# The minimum direct gaps of crystals that contain iron

Using VASP and HSE06, we calculated the minimum direct gaps for 17 crystals that contain iron, and the table shows the results. The structures themselves were not relaxed in these calculations. That step had been done earlier with PBEsol. The mean atomic mass is simply worked out from the formula, not calculated like the other properties.

| crystal | structure | minimum direct gap (eV) | mean atomic mass (u) |
|---|---|---|---|
| LiFeN | P6_3mc | 1.514 | 25.60 |
| SrTiFe2O6 | R3 | 3.255 | 34.32 |
| Fe2Si3 | P-4c2 | 0.888 | 39.19 |
| FeP2 | Pnnm | 1.813 | 39.26 |
| FeS2 | Pnnm | 2.740 | 39.99 |
| FeSi | P2_13 | 1.516 | 41.97 |
| BaZrFe2O6 | R3 | 3.533 | 43.62 |
| AlFe2BiO6 | R3 | 2.727 | 44.36 |
| TiFe2PbO6 | R3 | 2.666 | 46.28 |
| LaFeO3 | R-3c | 3.451 | 48.55 |
| BaHfFe2O6 | R3 | 3.505 | 52.35 |
| FeSbS | P2_1/c | 1.725 | 69.89 |
| FeSe2 | Pnnm | 2.090 | 71.26 |
| TaAlFe2 | Heusler | 1.789 | 79.91 |
| NbFeSb | half-Heusler | 2.136 | 90.17 |
| FeSbTe | P2_1/c | 1.067 | 101.73 |
| TaFeSb | half-Heusler | 2.471 | 119.52 |

- In this set, the minimum direct gap does not follow the mean atomic mass in any obvious way.
- On average, the minimum direct gap is 3.189 eV for the 6 crystals that contain oxygen and 1.795 eV for the others.
- Of all the crystals here, BaZrFe2O6 has the largest minimum direct gap (3.533 eV) and Fe2Si3 the smallest (0.888 eV).